Table of net spin moments per atom for crystals of four elements

For 9 crystals of four elements, the net spin moments per atom were calculated at the HSE03 level using the unnamed plane-wave code. The results are collected in the following table. These calculations start from structures relaxed with r2SCAN. The mean atomic mass column is derived from the formula of each crystal, not calculated.

```
crystal               mean atomic mass (u)  net moment per atom (μB)
La2Mn2Se2O3 (I4/mmm)                 65.96                     0.000
LaMnPO (P4/nmm)                      60.21                     0.000
HfTiMo2O8 (P2/m)                     45.52                     0.333
Sr2CaRu3O9 (P4/mmm)                  44.17                     0.413
CsLiCoF4 (P4/mmm)                    39.25                     0.000
Ti2CoNiO6 (R3)                       30.94                     0.500
CaCo2Si4O12 (C2)                     24.33                     0.421
CaFe2Si4O12 (C2)                     24.01                     0.526
CaMn2Si4O12 (C2)                     23.91                     0.421
```

As a rule, though not without exception, a crystal with a larger net spin moment per atom has a lower mean atomic mass. The trend does not hold for every pair. HfTiMo2O8 has the larger net spin moment per atom (0.333 μB against 0.000 μB), yet its mean atomic mass is higher than that of CsLiCoF4 (45.52 u against 39.25 u). With net spin moment per atom values of 0.413 μB and 0.421 μB, Sr2CaRu3O9 and CaMn2Si4O12 are almost equal in this respect. Their mean atomic masses, 44.17 u and 23.91 u, differ clearly.